The band gap and mean nearest-neighbour distance below were calculated for 11 crystals of space group P-3m1 with r2SCAN+rVV10, using the unnamed plane-wave code. The mean atomic mass is derived from the formula alone.

| crystal | band gap (eV) | mean nearest-neighbour distance (Å) | mean atomic mass (u) |
|---|---|---|---|
| Sr3TaNb2O9 | 0.0 | 2.166 | 51.57 |
| MgNb2Pb3O9 | 3.1 | 2.132 | 65.05 |
| SnPb2Te2Se | 0.5 | 3.126 | 144.55 |
| Ca3PbI8 | 3.6 | 3.142 | 111.89 |
| ScBN2 | 0.0 | 1.836 | 20.95 |
| Ge2Bi2Te5 | 0.0 | 2.968 | 133.47 |
| NbSnSe2S2 | 0.0 | 2.585 | 72.28 |
| La2O3 | 4.2 | 2.432 | 65.16 |
| ZrHf3S8 | 1.2 | 2.548 | 73.60 |
| Hf2SeS3 | 1.0 | 2.563 | 88.69 |
| Nb3SnPb2O9 | 0.0 | 2.186 | 63.72 |

Crystals with a larger mean nearest-neighbour distance mostly have a higher mean atomic mass as well. Against this tendency, the mean nearest-neighbour distance of Sr3TaNb2O9 exceeds that of MgNb2Pb3O9 (2.166 Å against 2.132 Å), while its mean atomic mass is lower: 51.57 u against 65.05 u. Of all entries, Ca3PbI8 has the largest mean nearest-neighbour distance (3.142 Å) and ScBN2 the smallest (1.836 Å).

Calculations of this kind leave open whether all these crystals can be made. Some of them exist only on paper.